Computed gap between filled and empty levels, maximum atomic spin moment and change in volume per atom of gold-doped crystals

Below you find the gap between filled and empty levels, maximum atomic spin moment and change in volume per atom for 14 gold-doped crystals. The numbers are calculated values. We used PBE in VASP.

| crystal | crystal structure | defect | gap between filled and empty levels (eV) | max. spin moment of an atom (μB) | change in volume (%) |
|---|---|---|---|---|---|
| ZnO | zinc blende | Au-doped, cell of 32 atoms | 0.000 | 0.291 | 1.79 |
| LiMg6GaO8 | P4/mmm | Au-doped, cell of 32 atoms | 0.000 | 0.482 | 4.00 |
| Mg3ZnO4 | P3m1 | Au-doped, cell of 32 atoms | 0.000 | 0.349 | 1.98 |
| MnNiCl4 | Cmmm | Au-doped, cell of 24 atoms | 0.000 | 4.256 | 3.13 |
| MgZn2O3 | P3m1 | Au-doped, +0.75% biaxial strain in the (0001) plane, cell of 24 atoms | 0.000 | 0.356 | 2.27 |
| In2CdO4 | spinel | Au-doped, cell of 28 atoms | 0.000 | 0.458 | 0.35 |
| NaYZnN2 | I4mm | Au-doped, cell of 25 atoms | 0.000 | 0.278 | 0.04 |
| MgZnGe2O6 | R3 | Au-doped, cell of 40 atoms | 0.000 | 0.491 | 2.33 |
| MgZn3O4 | P3m1 | Au-doped, cell of 32 atoms | 0.000 | 0.360 | 2.05 |
| MgZnO2 | P-4m2 | Au-doped, +2% biaxial strain in the (001) plane, cell of 32 atoms | 0.166 | 0.329 | 1.65 |
| BeBr2 | P3_121 | Au-doped, cell of 27 atoms | 0.172 | 0.312 | 3.21 |
| AlCuO2 | R-3m | Au-doped, cell of 28 atoms | 0.406 | 0.739 | 5.36 |
| MgSn2O3 | P2_1/m | Au-doped, cell of 24 atoms | 0.416 | 0.452 | 1.99 |
| ZnF2 | rutile | Au-doped, cell of 24 atoms | 0.470 | 0.628 | 3.94 |

In most cases a larger maximum atomic spin moment goes with a larger change in volume per atom. Take Au-doped In2CdO4 and Au-doped BeBr2. The maximum atomic spin moment of Au-doped In2CdO4 is larger, 0.458 μB against 0.312 μB. But its change in volume per atom is smaller, 0.35 % against 3.21 %.

Au-doped MnNiCl4 and Au-doped LiMg6GaO8 are another exception. Au-doped MnNiCl4 has the larger maximum atomic spin moment (4.256 μB against 0.482 μB). Yet its change in volume per atom is smaller: 3.13 % against 4.00 %. The 10 crystals that contain oxygen have a mean maximum atomic spin moment of 0.431 μB. For the others the mean is 1.369 μB. The largest maximum atomic spin moment belongs to Au-doped MnNiCl4 (4.256 μB). The smallest maximum atomic spin moment belongs to Au-doped NaYZnN2 (0.278 μB).